**Crystals of space group C2/m that contain antimony: density, volume per atom and density of states near the Fermi level**

The table below lists the density, volume per atom and density of states near the Fermi level of 9 crystals of space group C2/m that contain antimony, calculated with PBEsol in VASP.

| crystal | density (g/cm³) | volume per atom (Å³) | DOS within 0.2 eV of the Fermi level (states/eV per atom) |
|---|---|---|---|
| BiSbTe3 | 7.4 | 32.2 | 0.12 |
| BiSbSe3 | 7.0 | 26.9 | 0.10 |
| BiSbS3 | 5.9 | 23.9 | 0.22 |
| Bi4SbIO4 | 9.4 | 20.3 | 0.08 |
| AlGaSbAs | 6.0 | 20.3 | 0.34 |
| Ru3Sb4 | 9.6 | 19.5 | 0.57 |
| Ni2PdSb4 | 8.7 | 19.3 | 0.51 |
| Ni3Sb4 | 8.6 | 18.2 | 0.48 |
| Ni3Sn2Sb2 | 8.8 | 17.8 | 0.42 |

On the whole, the volume per atom tended to be smaller where the density of states near the Fermi level was higher. The trend did not hold for Ru3Sb4 and Ni3Sn2Sb2: Ru3Sb4 had the higher density of states near the Fermi level (0.57 states/eV per atom, against 0.42 states/eV per atom for Ni3Sn2Sb2), but its volume per atom, 19.5 Å³, was larger than that of Ni3Sn2Sb2, 17.8 Å³. BiSbTe3 and Bi4SbIO4 also went against the trend: BiSbTe3 had the higher density of states near the Fermi level (0.12 states/eV per atom against 0.08 states/eV per atom), yet its volume per atom was larger than that of Bi4SbIO4 (32.2 Å³ against 20.3 Å³). BiSbTe3 came out with the largest volume per atom, 32.2 Å³, while Ni3Sn2Sb2 had the smallest volume per atom, 17.8 Å³.